## Fermi velocity and density of states at the Fermi level of crystals of two elements

For 12 crystals of two elements we have calculated the Fermi velocity and density of states at the Fermi level with r2SCAN, using VASP, and the results are collected in the following table. Before these calculations were made, the structures were relaxed with PBE, a different method. The mean atomic mass needs no calculation of this kind, since the formula determines it.

| crystal | structure | mean Fermi velocity (×10⁵ m/s) | DOS at the Fermi level (states/eV per atom) | mean atomic mass (u) |
|---|---|---|---|---|
| MnW | R-3m | 4.264 | 1.040 | 119 |
| GeSb | zinc blende | 4.509 | 1.098 | 97 |
| AlAg | Pmmn | 9.814 | 0.216 | 67 |
| MnW | Cmmm | 4.533 | 0.871 | 119 |
| WN | WC type | 7.182 | 0.506 | 99 |
| NiCu | I4_1/amd | 2.031 | 0.949 | 61 |
| GeSb | rock salt | 14.707 | 0.473 | 97 |
| GeSb | NiAs type | 8.949 | 0.401 | 97 |
| NiAg | R-3m | 3.412 | 0.966 | 83 |
| VN | P4/nmm | 4.603 | 0.739 | 32 |
| GeSb | P4/mmm | 12.232 | 0.502 | 97 |
| RhRu | CsCl type | 4.523 | 1.487 | 102 |

A higher density of states at the Fermi level mostly goes together with a lower Fermi velocity in this table, although some crystals depart from this. One departure from the rule is found in RhRu, whose density of states at the Fermi level of 1.487 states/eV per atom is higher than the 0.949 states/eV per atom of NiCu, while its Fermi velocity of 4.523 ×10⁵ m/s is higher than the 2.031 ×10⁵ m/s of NiCu. Of all the crystals in the table, RhRu has the highest density of states at the Fermi level, 1.487 states/eV per atom, and AlAg the lowest, 0.216 states/eV per atom.